Data on Young's modulus, maximum zone-centre phonon frequency without LO shift, Debye temperature and bulk modulus for crystals that contain sulfur

We report the calculated Young's modulus, maximum zone-centre phonon frequency without LO shift, Debye temperature and bulk modulus of 9 crystals that contain sulfur. All values come from PBEsol runs in the unnamed plane-wave code.

```
crystal     structure  Young's modulus (GPa)  max. phonon at Γ, no LO shift (cm⁻¹)  elastic Debye temperature (K)  bulk modulus (GPa)
ScTlS2       P6_3/mmc                   81.3                                 360.0                         275.91                  57
ZnHgSeS          Pmm2                   57.1                                 270.1                         208.50                  63
MgBe4Se4S        Imm2                  101.4                                 593.2                         410.97                  74
MgCu3Se2S2       P3m1                   42.0                                 361.5                         224.66                  76
PdSnS          Pca2_1                  129.4                                 314.4                         320.51                 112
GaTlCu2S4       I-42m                   75.8                                 352.8                         279.65                  76
Ag2GeTeS2        Imm2                   43.7                                 379.3                         197.82                  59
In4CdSb4S         R3m                   51.1                                 286.5                         195.59                  44
ZrHfS4         P2_1/m                  105.8                                 350.0                         332.82                  83
```

Crystals with a higher Debye temperature tend to have a higher Young's modulus as well. Compared with PdSnS, MgBe4Se4S has a higher Debye temperature, 410.97 K against 320.51 K, and nevertheless a lower Young's modulus, 101.4 GPa against 129.4 GPa.